**Calculated mean nearest-neighbour distance, formation energy and density of crystals of space group Cmmm**

The following table gives calculated values for 13 crystals of space group Cmmm: the mean nearest-neighbour distance, formation energy and density, obtained with SevenNet-0 in SevenNet 0.13.0. The mean atomic mass is not a result of the calculations. It follows directly from the chemical formula.

<table>
<tr><th>crystal</th><th>mean nearest-neighbour distance (Å)</th><th>formation energy (eV/atom)</th><th>density (g/cm³)</th><th>mean atomic mass (u)</th></tr>
<tr><td>TiSiO4</td><td>1.829</td><td>-2.81</td><td>4.154</td><td>23.3</td></tr>
<tr><td>Zn2GeO4</td><td>1.915</td><td>-1.48</td><td>5.807</td><td>38.2</td></tr>
<tr><td>MgNb2O6</td><td>1.978</td><td>-2.60</td><td>4.727</td><td>34.0</td></tr>
<tr><td>TiSnO4</td><td>2.001</td><td>-2.37</td><td>5.475</td><td>38.4</td></tr>
<tr><td>La2ScAl3O9</td><td>2.012</td><td>-3.19</td><td>5.703</td><td>36.5</td></tr>
<tr><td>HfNb2Pb3O9</td><td>2.225</td><td>-2.15</td><td>8.902</td><td>75.3</td></tr>
<tr><td>Zr4CN3</td><td>2.315</td><td>-1.54</td><td>6.950</td><td>52.4</td></tr>
<tr><td>Fe5Ni</td><td>2.447</td><td>0.01</td><td>8.208</td><td>56.3</td></tr>
<tr><td>MnCo2Ni5</td><td>2.454</td><td>0.00</td><td>8.836</td><td>58.3</td></tr>
<tr><td>FeNi2</td><td>2.489</td><td>-0.04</td><td>8.646</td><td>57.7</td></tr>
<tr><td>FePb3S4</td><td>2.737</td><td>-0.33</td><td>7.031</td><td>100.7</td></tr>
<tr><td>Sr2Br2O</td><td>2.821</td><td>-2.34</td><td>4.235</td><td>70.2</td></tr>
<tr><td>CdSn2Pb3Se6</td><td>2.945</td><td>-0.51</td><td>7.073</td><td>120.4</td></tr>
</table>

- As a tendency, a higher mean atomic mass goes with a larger mean nearest-neighbour distance. A few crystals may depart from it.
- Not every pair follows the tendency. HfNb2Pb3O9 has the higher mean atomic mass (75.3 u, compared with 57.7 u for FeNi2), yet its mean nearest-neighbour distance is smaller (2.225 Å, compared with 2.489 Å).
- The largest mean nearest-neighbour distance belongs to CdSn2Pb3Se6, at 2.945 Å. The smallest mean nearest-neighbour distance belongs to TiSiO4, at 1.829 Å.